## Calculated density, volume per atom and estimated Vickers hardness for crystals that contain arsenic

This table covers 18 crystals that contain arsenic. It gives their density, volume per atom and estimated Vickers hardness, calculated with LDA. The program was GPAW. The mass column needs no calculation. The formula fixes it.

```
crystal               density (g/cm³)  mean atomic mass (u)  volume per atom (Å³)  estimated Vickers hardness (GPa)
GaIn2SbAs2 (I-4m2)                5.8                    95                  27.4                              4.22
In3As2P (C2)                      5.5                    88                  26.3                              4.52
In2AsP (P3m1)                     5.4                    84                  25.9                              4.62
In2AsP (P-4m2)                    5.4                    84                  25.8                              4.68
In3AsP2 (Imm2)                    5.2                    80                  25.4                              4.91
AlIn2As2P (Cm)                    4.9                    73                  24.6                              5.21
Al2SbAs (R3m)                     4.1                    63                  25.3                              5.24
Al2InAs2P (I-4m2)                 4.2                    58                  23.0                              5.68
AlAs (zinc blende)                3.8                    51                  22.4                              6.21
Al3AsP2 (P3m1)                    2.9                    36                  20.8                              6.82
Al3AsP2 (Imm2)                    2.9                    36                  20.8                              6.82
Al4AsP3 (Pmm2)                    2.8                    34                  20.6                              6.90
AlGaAsP (I2_12_12_1)              4.0                    51                  21.2                              6.97
AlGaBAs3 (P3m1)                   4.8                    55                  19.3                              7.85
Al2BAs2P (I-4m2)                  3.7                    41                  18.4                              8.44
AlBAs2 (R3m)                      4.4                    47                  17.7                              9.42
GaB2SbAs2 (I-4m2)                 5.7                    60                  17.5                             11.40
BAs (zinc blende)                 5.4                    43                  13.3                             20.21
```

The estimated Vickers hardness and the volume per atom tend to move in opposite directions. A higher estimated Vickers hardness usually comes with a smaller volume per atom. Not every pair fits. For AlGaAsP the estimated Vickers hardness is 6.97 GPa and the volume per atom is 21.2 Å³. For Al3AsP2 (P3m1) they are 6.82 GPa and 20.8 Å³. The volume per atom of AlGaAsP is larger, although its estimated Vickers hardness is higher.

Volumes from LDA tend to be slightly too small. So the densities are slightly too high.